Mean nearest-neighbour distance, energy above the bulk and band gap of single layers that contain antimony

The table below lists mean nearest-neighbour distance, energy above the bulk and band gap for 13 single layers that contain antimony, calculated with rVV10 in the unnamed plane-wave code.

```
crystal     mean nearest-neighbour distance (Å)  energy above the bulk (J/m²)  band gap (eV)
CdAgSb3                                    2.92                           0.5           0.00
GeSb2Te3Se                                 2.96                           0.5           0.59
GaGeSbTe4                                  2.90                           0.5           0.00
GeSb2Te4                                   3.02                           0.5           0.30
GeSnSb4Te8                                 3.02                           0.5           0.17
SnSb2Te4                                   3.11                           0.4           0.63
Bi5SbTe9                                   3.12                           0.4           0.81
Sb6Te4Se4S                                 2.95                           0.4           0.67
Bi4Sb2Te9                                  3.10                           0.4           0.74
GeSbTe3                                    2.71                           0.4           0.64
InGe2SbS5                                  2.69                           0.4           0.93
InSbS                                      2.67                           0.4           1.59
SiSbTe3                                    2.63                           0.4           1.04
```

Crystals with a higher energy above the bulk mostly have a smaller band gap. The 3 crystals that contain sulfur have a mean band gap of 1.06 eV. The others average 0.49 eV.